Calculations with SCAN in GPAW 26.7.0 were made for 9 crystals that contain oxygen, and the band gaps obtained from them are listed below. The crystal structures had been relaxed beforehand with PBEsol. No calculation was needed for the mean atomic mass, which was obtained from the formula of each crystal.

```
crystal,band gap (eV),mean atomic mass (u)
RuO2 (rutile),0.000,44
GaCuTeO (P3m1),0.000,69
PbTiO3 (cubic perovskite),2.013,61
ZrSnO4 (Cmmm),2.818,46
BaZrO3 (cubic perovskite),3.741,55
GeO2 (P3_121),3.990,35
BaHf2PbO6 (Amm2),4.059,80
Sr2HfSnO6 (I4/m),4.925,57
SiO2 (P3_121),6.455,20
```

With a band gap of 3.990 eV for GeO2 and 4.059 eV for BaHf2PbO6, the two were almost equal in this respect, yet their mean atomic mass differed clearly, at 35 u against 80 u. In this table, knowing the band gap of a crystal said little about its mean atomic mass.